### Formation energy and refractive index at 589 nm of crystals that contain arsenic

Calculations with PBEsol in VASP give the formation energy and refractive index at 589 nm of the 8 crystals that contain arsenic shown in the table.

```
crystal       structure  formation energy (eV/atom)  refractive index at 589 nm
CsZn4AsN2        P4/mmm                        0.04                       3.831
ZnBePb2As4        I-42m                        0.02                       3.447
BAs         zinc blende                       -0.03                       3.471
In3SbAsP             Pm                       -0.13                       3.865
ZnBeSn2As4        I-42m                       -0.15                       4.018
ZnBeSi2As4        I-42m                       -0.16                       3.971
MgAs2P2          P2_1/c                       -0.22                       4.178
Mg2AsP7              P1                       -0.30                       4.080
```

The refractive index at 589 nm ranges from 3.447 for ZnBePb2As4 to 4.178 for MgAs2P2. As a rule, though not without exception, a crystal with a higher formation energy has a lower refractive index at 589 nm. Compare CsZn4AsN2 and ZnBePb2As4: the formation energy is 0.04 eV/atom for CsZn4AsN2 and 0.02 eV/atom for ZnBePb2As4, so CsZn4AsN2 has the higher formation energy. Its refractive index at 589 nm, however, is higher: 3.831 against 3.447. The 3 crystals that contain phosphorus have a mean refractive index at 589 nm of 4.041. The others have a mean of 3.748.

These results say nothing about whether each crystal can be made, and some of the crystals are known only from calculations.